Table of shear modulus and density for crystals that contain carbon

For 7 crystals that contain carbon, the shear modulus and density were calculated with PBEsol using Quantum ESPRESSO, and the results are given in the following table. No calculation was needed for the mean atomic mass, which was derived from the formula of each crystal.

```
crystal	shear modulus (GPa)	mean atomic mass (u)	density (g/cm³)
LiC (Immm)	30	9.5	1.38
Ti3SiC4 (P-43m)	47	27.5	3.73
Cd2C (antifluorite)	38	78.9	8.10
Mg2C (antifluorite)	83	20.2	2.53
MgSc6CdC2 (Fm-3m)	48	43.0	3.82
TiSi3C4 (P-43m)	109	22.5	3.41
B2TeC (I-42d)	144	40.3	5.90
```

The highest shear modulus in the table was that of B2TeC (144 GPa), and the lowest was that of LiC (30 GPa). Across these crystals, the density varied without any evident pattern with respect to the shear modulus.